Table of mean nearest-neighbour distance, formation energy and density of states near the Fermi level for crystals of three elements

My calculations with MS2 in VASP gave the mean nearest-neighbour distance, formation energy and density of states near the Fermi level of the 7 crystals of three elements shown in the table.

\begin{tabular}{lrrr}
\hline
crystal & mean nearest-neighbour distance (Å) & formation energy (eV/atom) & DOS within 0.2 eV of the Fermi level (states/eV per atom) \\
\hline
SiGe2Pb (R3m) & 2.48 & 0.28 & 0.12 \\
Mg2TlCd (F-43m) & 3.10 & 0.03 & 0.45 \\
InAu6Sn (Fm-3m) & 2.94 & -0.09 & 0.31 \\
LiY2Ru (Heusler) & 3.00 & -0.22 & 0.65 \\
Ir3Ru3W2 (P-6m2) & 2.68 & -0.30 & 0.43 \\
ZrTa3C4 (Pm-3m) & 2.25 & -0.67 & 0.28 \\
Ti2AlC (P6\_3/mmc) & 2.30 & -0.74 & 0.35 \\
\hline
\end{tabular}

When I compared the mean nearest-neighbour distance with the density of states near the Fermi level, a larger mean nearest-neighbour distance was most of the time linked to a higher density of states near the Fermi level. For SiGe2Pb and ZrTa3C4, the relation is reversed. The mean nearest-neighbour distance of SiGe2Pb is larger (2.48 Å against 2.25 Å), but its density of states near the Fermi level is lower (0.12 states/eV per atom against 0.28 states/eV per atom). The mean nearest-neighbour distance ranges from 2.25 Å for ZrTa3C4 to 3.10 Å for Mg2TlCd.